The following 15 crystals of space group Pnnm are shown with density and volume per atom. The calculations used PBEsol and were run in the unnamed plane-wave code. The mean atomic mass is fixed by the formula. It is not an output of the calculations.

| crystal | mean atomic mass (u) | density (g/cm³) | volume per atom (Å³) |
|---|---|---|---|
| Ta2C | 125 | 15.258 | 13.6 |
| Hf2CN | 96 | 13.406 | 11.9 |
| MnCrBi2 | 131 | 10.130 | 21.5 |
| OsP2 | 84 | 9.591 | 14.6 |
| PbO2 | 80 | 9.334 | 14.2 |
| Bi2SO2 | 96 | 9.209 | 17.4 |
| FeSb2 | 100 | 8.590 | 19.3 |
| VMoN2 | 44 | 7.947 | 9.1 |
| FeSe2 | 71 | 7.453 | 15.9 |
| InTe | 121 | 6.713 | 30.0 |
| InSe | 97 | 6.307 | 25.5 |
| PdSi2 | 54 | 5.790 | 15.5 |
| Ti2CN | 30 | 5.242 | 9.6 |
| Sr2LiGe3 | 67 | 4.508 | 24.6 |
| Mg2C3 | 17 | 2.250 | 12.5 |

- Ta2C has the highest density in the table, 15.258 g/cm³. Mg2C3 has the lowest density, 2.250 g/cm³.
- In general, the higher the density, the higher the mean atomic mass.
- Compare OsP2 and InTe. The density is higher for OsP2 (9.591 g/cm³) than for InTe (6.713 g/cm³). The mean atomic mass is lower for OsP2 (84 u) than for InTe (121 u).
- Density is mean atomic mass over volume per atom. The atoms of InTe are heavier than those of OsP2. But the volume per atom is 30.0 Å³, against 14.6 Å³. So InTe is the less dense of the two.
- PbO2 and InSe likewise do not follow the tendency. With 9.334 g/cm³, the density of PbO2 is higher than the 6.307 g/cm³ of InSe. Its mean atomic mass of 80 u is nonetheless lower than 97 u.
- The volume per atom of InSe is 25.5 Å³. That of PbO2 is 14.2 Å³. This difference makes InSe less dense, even with its heavier atoms. Density is mean atomic mass over volume per atom.